### Crystals that contain germanium: effective hole mass, band gap and effective electron mass

For each of 15 crystals that contain germanium, the table gives effective hole mass, band gap and effective electron mass. Values are results of r2SCAN calculations carried out with VASP. Structures were taken from a prior relaxation with PBEsol.

| crystal | structure | hole mass (mₑ) | band gap (eV) | electron mass (mₑ) |
|---|---|---|---|---|
| Ge4SnTe4S | R3m | 0.06 | 0.5 | 0.121 |
| Mg4GeBr4 | P-43m | 0.41 | 1.1 | 0.150 |
| Si3Ge3SnC | Pmm2 | 0.14 | 0.3 | 0.246 |
| Zn2SiGeN4 | Pc | 1.06 | 3.2 | 0.268 |
| CdGeH2O4 | Pm | 1.55 | 2.0 | 0.274 |
| Si3GeSn2 | Cm | 0.12 | 0.4 | 0.283 |
| NbInGe2O6 | P4/mmm | 0.99 | 1.0 | 0.283 |
| SiGeO4 | I4_1/amd | 1.52 | 2.9 | 0.294 |
| Ge3C5 | P-43m | 0.48 | 1.2 | 0.321 |
| HfGeO4 | I4_1md | 1.72 | 2.6 | 0.358 |
| HfGeO4 | Pmn2_1 | 1.74 | 2.7 | 0.385 |
| Zr2SiGeO8 | Pmmm | 2.45 | 2.0 | 0.416 |
| GePbB2O6 | R-3 | 1.67 | 4.3 | 0.574 |
| ZnGeBi2O6 | R3 | 1.76 | 3.5 | 0.684 |
| Hf2ZnGeO6 | R3 | 2.06 | 2.6 | 0.708 |

At the upper end of the effective electron mass range is Hf2ZnGeO6 with 0.708 mₑ. At the lower end is Ge4SnTe4S with 0.121 mₑ. There is a tendency for the effective electron mass to be larger in crystals whose effective hole mass is larger, with some exceptions.

CdGeH2O4 and Ge3C5 do not follow this tendency. CdGeH2O4 has the larger effective hole mass (1.55 mₑ against 0.48 mₑ), but its effective electron mass (0.274 mₑ) is smaller than that of Ge3C5 (0.321 mₑ). Another case: with effective hole mass values of 1.06 mₑ for Zn2SiGeN4 and 0.12 mₑ for Si3GeSn2, Zn2SiGeN4 has the larger effective hole mass, while its effective electron mass of 0.268 mₑ is smaller than the value of 0.283 mₑ found for Si3GeSn2.